This table holds calculated formation energy, mean nearest-neighbour distance and density for 14 crystals of space group P2/m that contain oxygen. The method was MACE-MPA-0, and the program MACE. Mean atomic masses follow from the formulas alone and are not part of the computed results.

| crystal | mean atomic mass (u) | formation energy (eV/atom) | mean nearest-neighbour distance (Å) | density (g/cm³) |
|---|---|---|---|---|
| Hf3SnO8 | 65 | -3.2309 | 2.095 | 8.52 |
| GaCd2AgO4 | 58 | -1.0750 | 2.158 | 7.43 |
| HfSn3O8 | 55 | -2.2859 | 2.088 | 7.28 |
| InAg7O4 | 78 | -0.2329 | 2.109 | 6.82 |
| ZrHfTi2O8 | 41 | -3.2262 | 2.111 | 6.64 |
| Sr4ZrHf2SnO12 | 55 | -3.2263 | 2.176 | 6.59 |
| La4Te3O3 | 99 | -2.2842 | 2.638 | 6.38 |
| Cu4SiSnO8 | 38 | -1.2151 | 1.907 | 5.89 |
| AlGaCu2O4 | 36 | -1.8236 | 1.897 | 5.48 |
| LaScO3 | 46 | -3.5163 | 2.202 | 5.37 |
| La4S3O3 | 70 | -2.7157 | 2.564 | 5.32 |
| Zr3TiO8 | 37 | -3.3777 | 2.061 | 4.92 |
| ZrTi3O8 | 30 | -3.2270 | 1.990 | 4.44 |
| SrCaLi8B4O12 | 16 | -2.5736 | 1.657 | 2.50 |

As a tendency, the crystals whose mean atomic mass is higher also show a larger mean nearest-neighbour distance. An exception is found in Hf3SnO8 and LaScO3: the mean atomic mass of Hf3SnO8 is higher (65 u against 46 u), but its mean nearest-neighbour distance of 2.095 Å is smaller than the 2.202 Å of LaScO3. These results say nothing about whether every crystal listed can be synthesised. Several exist only on paper.